**Calculated longitudinal speed of sound, shear modulus and elastic constant C44 for elemental crystals**

Below are 10 elemental crystals, each with its longitudinal speed of sound, shear modulus and elastic constant C44 as calculated with PET-OMAD-S in UPET.

```
crystal  structure  longitudinal speed of sound (km/s)  shear modulus (GPa)  C44 (GPa)
P             R-3m                                 7.1                76.03       93.8
Re             hcp                                 4.9               131.12      132.6
Sb             bcc                                 3.4                15.27       16.7
Al             hcp                                 6.2                19.54        9.3
Sc             fcc                                 5.1                24.03       29.9
Ti             hcp                                 6.0                47.70       41.9
Ca             fcc                                 4.2                 8.32       15.0
Na             hcp                                 3.3                 2.74        2.7
Al             fcc                                 6.9                37.25       42.7
Re             fcc                                 5.2               146.69      164.6
```

The elastic constant C44 ranges from 2.7 GPa for Na up to 164.6 GPa for Re (fcc). Crystals with a higher shear modulus mostly have a higher elastic constant C44 too. Al (hcp) and Sb go against this. Al (hcp) has the higher shear modulus, 19.54 GPa to 15.27 GPa, while its elastic constant C44 of 9.3 GPa is lower than the 16.7 GPa of Sb.